# Formation energy and volume per atom for crystals of space group C2/c that contain fluorine: calculated values

Here we have 9 crystals of space group C2/c that contain fluorine. Their formation energy and volume per atom were computed with PBE+U, using VASP. The mean atomic mass column is not a result of the calculations but follows from the formula.

```
crystal,formation energy (eV/atom),volume per atom (Å³),mean atomic mass (u)
NaSrMnF6,-3.34,15.59,31.06
NaMgMnF6,-3.16,12.21,24.02
InFeF4,-2.45,15.80,41.11
FeRuO2F2,-1.76,14.43,37.82
Na2FeF5,-2.88,13.99,24.60
NaCaMnF6,-3.33,14.21,25.78
NaNiCu2F7,-2.17,12.35,31.07
MnTlFeF6,-2.66,17.07,47.68
BaCrCoF7,-3.19,14.32,38.12
```

On the whole, the volume per atom follows the mean atomic mass: a crystal with a higher mean atomic mass usually has a larger volume per atom. The tendency does not hold for NaNiCu2F7 and NaCaMnF6. The mean atomic mass is 31.07 u for NaNiCu2F7 and 25.78 u for NaCaMnF6, while the volume per atom is 12.35 Å³ and 14.21 Å³ respectively, so the volume per atom of NaNiCu2F7 is smaller. NaSrMnF6 and BaCrCoF7 form one more exception. Although BaCrCoF7 has the higher mean atomic mass (38.12 u, compared with 31.06 u for NaSrMnF6), the volume per atom of BaCrCoF7 is smaller, at 14.32 Å³ against 15.59 Å³. NaSrMnF6 and NaNiCu2F7 have nearly the same mean atomic mass (31.06 u and 31.07 u), but clearly different volumes per atom: 15.59 Å³ against 12.35 Å³. Looking at the volume per atom, MnTlFeF6 sits at the top with 17.07 Å³, while NaMgMnF6 is at the bottom with 12.21 Å³. Among the crystals that contain sodium, 5 in number, the mean volume per atom is 13.67 Å³. For the other crystals it is 15.41 Å³.